### Table of minimum direct gap and effective hole mass for crystals that contain magnesium

For 6 crystals that contain magnesium I ran vdW-DF-cx calculations in VASP 6.6.1. The table shows the resulting minimum direct gap and effective hole mass. All geometries had been relaxed with PBE before I ran these calculations.

```
crystal	minimum direct gap (eV)	hole mass (mₑ)
Mg2SiGeO6 (R3)	4.593	2.2
Mg2GeSnO6 (R3)	3.138	2.0
Mg2TiGeO6 (R3)	3.184	1.6
MgGeO2 (C2/m)	2.651	1.5
MgZnO2 (Cm)	1.894	0.9
Mg2Zn3O5 (R3m)	1.313	0.8
```

Of all the entries, Mg2SiGeO6 comes out with the largest minimum direct gap (4.593 eV), while the smallest minimum direct gap belongs to Mg2Zn3O5 (1.313 eV). In general, the effective hole mass and the minimum direct gap go up together here. Where the effective hole mass is larger, the minimum direct gap tends to be larger too. I'd point to Mg2GeSnO6 and Mg2TiGeO6 as one exception. The effective hole mass is 2.0 mₑ for Mg2GeSnO6 and 1.6 mₑ for Mg2TiGeO6, while the minimum direct gap is 3.138 eV for Mg2GeSnO6 and 3.184 eV for Mg2TiGeO6, so the minimum direct gap of Mg2GeSnO6 is smaller despite its larger effective hole mass.

These results don't settle whether each crystal can be made, and some of them are purely hypothetical.